Listed: 10 point defects in crystals that contain silicon, with their density of states near the Fermi level and distance to the site's neighbours from PBE calculations in the unnamed code.

| crystal | crystal structure | defect | DOS within 0.4 eV of the Fermi level (states/eV per atom) | mean distance to neighbours (Å) |
|---|---|---|---|---|
| TiMoSi | Ima2 | Ge-doped, cell of 24 atoms | 0.78 | 2.59 |
| Ti7PtSi8 | Pm | Al-doped, cell of 32 atoms | 0.58 | 2.65 |
| Y2AlSi2 | Immm | Ga-doped, cell of 35 atoms | 0.47 | 2.57 |
| CaIrSi3 | I4mm | Ga-doped, cell of 25 atoms | 0.37 | 2.66 |
| NiPtSi2 | Pmn2_1 | Al-doped, cell of 32 atoms | 0.34 | 2.68 |
| TaSi2 | Fddd | 6.25% Zr | 0.30 | 2.91 |
| WMoSi2Ge2 | Amm2 | 16.7% Hf | 0.26 | 2.73 |
| Ni2Pt2Si3Ge | P4mm | Ga-doped, −2% biaxial strain in the (001) plane, cell of 32 atoms | 0.25 | 2.66 |
| Pt3IrSi4 | Pm | Co-doped, cell of 32 atoms | 0.24 | 2.59 |
| Si3GeSn2C4 | P3m1 | B-doped, cell of 40 atoms | 0.07 | 2.11 |

The highest density of states near the Fermi level belongs to Ge-doped TiMoSi, at 0.78 states/eV per atom. The lowest belongs to B-doped Si3GeSn2C4, at 0.07 states/eV per atom. No clear link between density of states near the Fermi level and distance to the site's neighbours is visible here. The 3 crystals that contain germanium have a mean density of states near the Fermi level of 0.19 states/eV per atom, the others one of 0.44 states/eV per atom.